### Point defects in crystals that contain iron: outward shift of the neighbours and defect formation energy

Listed are 12 point defects in crystals that contain iron with their outward shift of the neighbours and defect formation energy, as calculated with SevenNet-l3i5 in SevenNet 0.13.0.

```json
[
  {"crystal": "FeCo", "crystal structure": "CsCl type", "defect": "Co vacancy, cell of 31 atoms", "mean outward shift of neighbours (Å)": -0.16, "defect formation energy (eV)": 1.248},
  {"crystal": "Fe3Mo3N", "crystal structure": "Fd-3m", "defect": "Fe vacancy (6-fold site), cell of 27 atoms", "mean outward shift of neighbours (Å)": -0.10, "defect formation energy (eV)": 2.067},
  {"crystal": "SrFe2As2", "crystal structure": "I4/mmm", "defect": "Fe vacancy, cell of 24 atoms", "mean outward shift of neighbours (Å)": -0.09, "defect formation energy (eV)": 0.207},
  {"crystal": "FeCo3", "crystal structure": "Cu3Au type", "defect": "Fe vacancy, cell of 31 atoms", "mean outward shift of neighbours (Å)": -0.05, "defect formation energy (eV)": 1.870},
  {"crystal": "FeCoSi4", "crystal structure": "R-3m", "defect": "Co vacancy, cell of 23 atoms", "mean outward shift of neighbours (Å)": -0.04, "defect formation energy (eV)": 1.516},
  {"crystal": "MnFeP2", "crystal structure": "Pmn2_1", "defect": "Mn vacancy, cell of 31 atoms", "mean outward shift of neighbours (Å)": -0.04, "defect formation energy (eV)": 1.347},
  {"crystal": "NbFeSb", "crystal structure": "half-Heusler", "defect": "Nb-on-Sb antisite, cell of 24 atoms", "mean outward shift of neighbours (Å)": -0.02, "defect formation energy (eV)": 2.617},
  {"crystal": "FeNi4Pd2Pt", "crystal structure": "P4mm", "defect": "Ni vacancy (next to 4 Ni, 4 Pd and 4 Pt), cell of 31 atoms", "mean outward shift of neighbours (Å)": -0.02, "defect formation energy (eV)": 1.022},
  {"crystal": "FePd3", "crystal structure": "Cu3Au type", "defect": "Fe-on-Pd antisite, cell of 32 atoms", "mean outward shift of neighbours (Å)": -0.01, "defect formation energy (eV)": 0.423},
  {"crystal": "MnFeNi6", "crystal structure": "Fm-3m", "defect": "Fe-on-Mn antisite, cell of 32 atoms", "mean outward shift of neighbours (Å)": 0.00, "defect formation energy (eV)": 0.061},
  {"crystal": "TaFeSb", "crystal structure": "half-Heusler", "defect": "Fe-on-Sb antisite, cell of 24 atoms", "mean outward shift of neighbours (Å)": 0.04, "defect formation energy (eV)": 2.389},
  {"crystal": "Fe3Co2", "crystal structure": "I4/mmm", "defect": "Co-on-Fe antisite (next to 8 Co), cell of 25 atoms", "mean outward shift of neighbours (Å)": 0.05, "defect formation energy (eV)": 1.276}
]
```

The Nb-on-Sb antisite in NbFeSb has the highest defect formation energy in the table, 2.617 eV. The lowest defect formation energy, 0.061 eV, belongs to the Fe-on-Mn antisite in MnFeNi6. No clear link between the outward shift of the neighbours and the defect formation energy appears here.